For 12 point defects in crystals that contain sulfur, we calculated the defect formation energy and maximum shift of a host atom with PET-MAD-S 1.6, using UPET. The results are collected in the table below.

```json
[
  {"crystal": "Ag4Bi4Se7S", "crystal structure": "R3m", "defect": "Ag interstitial, cell of 33 atoms", "defect formation energy (eV)": 0.8, "max. shift of a host atom (Å)": 2.16},
  {"crystal": "Cd2SeS", "crystal structure": "P3m1", "defect": "S vacancy, cell of 35 atoms", "defect formation energy (eV)": 3.0, "max. shift of a host atom (Å)": 0.81},
  {"crystal": "Zn2CdS3", "crystal structure": "P3m1", "defect": "S vacancy (site 6 of 6), cell of 35 atoms", "defect formation energy (eV)": 3.7, "max. shift of a host atom (Å)": 0.79},
  {"crystal": "Cd2HgSeS2", "crystal structure": "P3m1", "defect": "H interstitial, cell of 25 atoms", "defect formation energy (eV)": 0.7, "max. shift of a host atom (Å)": 0.70},
  {"crystal": "CdZnS2", "crystal structure": "R3m", "defect": "S vacancy (next to 3 Cd and 1 Zn), cell of 27 atoms", "defect formation energy (eV)": 2.2, "max. shift of a host atom (Å)": 0.60},
  {"crystal": "TaSn2SeS5", "crystal structure": "–", "defect": "Se vacancy, sheet, cell of 35 atoms", "defect formation energy (eV)": 1.2, "max. shift of a host atom (Å)": 0.58},
  {"crystal": "TiSn3Se4S4", "crystal structure": "C2/m", "defect": "Sn-on-Se antisite, cell of 24 atoms", "defect formation energy (eV)": 1.2, "max. shift of a host atom (Å)": 0.46},
  {"crystal": "Pt2SnSe3S3", "crystal structure": "–", "defect": "S vacancy (site 3 of 3), sheet, cell of 26 atoms", "defect formation energy (eV)": 1.9, "max. shift of a host atom (Å)": 0.25},
  {"crystal": "Pb3SeS2", "crystal structure": "Immm", "defect": "S vacancy, cell of 29 atoms", "defect formation energy (eV)": 2.9, "max. shift of a host atom (Å)": 0.24},
  {"crystal": "PbSnS2", "crystal structure": "Pmmm", "defect": "S vacancy (next to 6 Sn), cell of 23 atoms", "defect formation energy (eV)": 2.5, "max. shift of a host atom (Å)": 0.23},
  {"crystal": "HfMoPb2S4", "crystal structure": "P-6m2", "defect": "Hf vacancy, cell of 31 atoms", "defect formation energy (eV)": 4.1, "max. shift of a host atom (Å)": 0.20},
  {"crystal": "Cd3Se2S", "crystal structure": "P-3m1", "defect": "Se-on-S antisite, cell of 24 atoms", "defect formation energy (eV)": 0.2, "max. shift of a host atom (Å)": 0.05}
]
```

Among these crystals, the Ag interstitial in Ag4Bi4Se7S has the largest maximum shift of a host atom, 2.16 Å, and the Se-on-S antisite in Cd3Se2S the smallest, 0.05 Å. The data give no clear sign that the defect formation energy depends on the maximum shift of a host atom. A mean maximum shift of a host atom of 0.22 Å is found for the 3 crystals that contain lead, compared with 0.71 Å for the rest.